Crystals of space group Amm2 that contain oxygen: calculated band gaps

The table lists the band gaps of 12 crystals of space group Amm2 that contain oxygen, calculated with LDA in GPAW 26.7.0. The geometries come from an earlier relaxation with PBEsol. The mean atomic mass is not a calculated result but follows directly from the formula.

| crystal | band gap (eV) | mean atomic mass (u) |
|---|---|---|
| Al4SiSnO10 | 3.7 | 25.92 |
| Li4TaAlO6 | 3.0 | 27.64 |
| CaCdS2O8 | 3.4 | 28.72 |
| Mg3CdO4 | 1.7 | 31.17 |
| MgZrHfO5 | 4.4 | 46.75 |
| BaSrZr2O6 | 3.2 | 50.34 |
| CaZr2PbO6 | 3.2 | 52.57 |
| VPb2SbO6 | 0.0 | 68.31 |
| YNbPb2O6 | 2.7 | 69.22 |
| SnPbSb2Cl2O4 | 1.6 | 70.43 |
| NbPb2SbO6 | 0.5 | 72.51 |
| TaPb2SbO6 | 0.5 | 81.31 |

The band gap and the mean atomic mass tend to move in opposite directions across the table. The tendency does not hold for MgZrHfO5 and Li4TaAlO6. Although MgZrHfO5 has a higher mean atomic mass (46.75 u, against 27.64 u for Li4TaAlO6), its band gap of 4.4 eV is larger than the 3.0 eV of Li4TaAlO6.